For 7 films that contain aluminium, the ionisation energy, band gap, electron affinity and mean nearest-neighbour distance were calculated with LDA using VASP 6.6.1. The results are given in the table below.

| crystal | crystal structure | film | ionisation energy (eV) | band gap (eV) | electron affinity (eV) | mean nearest-neighbour distance (Å) |
|---|---|---|---|---|---|---|
| Al3BAs4(11-20) | R3m | 3.8 Å | 5.6 | 1.5 | 4.12 | 2.2288 |
| AlN(10-10) | wurtzite | 10.7 Å | 5.9 | 2.7 | 3.20 | 1.8296 |
| LuScAl2N4(110) | – | 8 Å, Lu at the surface | 2.7 | 0.7 | 2.03 | 2.0416 |
| YAlO3(11-20) | P3m1 | 8.3 Å | 4.5 | 2.3 | 2.20 | 1.8659 |
| AlGaO3(001) | C2/m | 16.5 Å | 7.1 | 1.6 | 5.47 | 1.8298 |
| GaAlP2(11-20) | P3m1 | 5.7 Å | 5.9 | 1.1 | 4.82 | 2.3123 |
| AlP(110) | zinc blende | 9.6 Å | 5.9 | 0.9 | 4.94 | 2.3309 |

In most cases, a larger band gap was accompanied by a smaller mean nearest-neighbour distance. Compared with LuScAl2N4(110), GaAlP2(11-20) had a larger band gap (1.1 eV against 0.7 eV) but a larger mean nearest-neighbour distance (2.3123 Å against 2.0416 Å), contrary to the trend. The band gap ranged from 0.7 eV for LuScAl2N4(110) to 2.7 eV for AlN(10-10).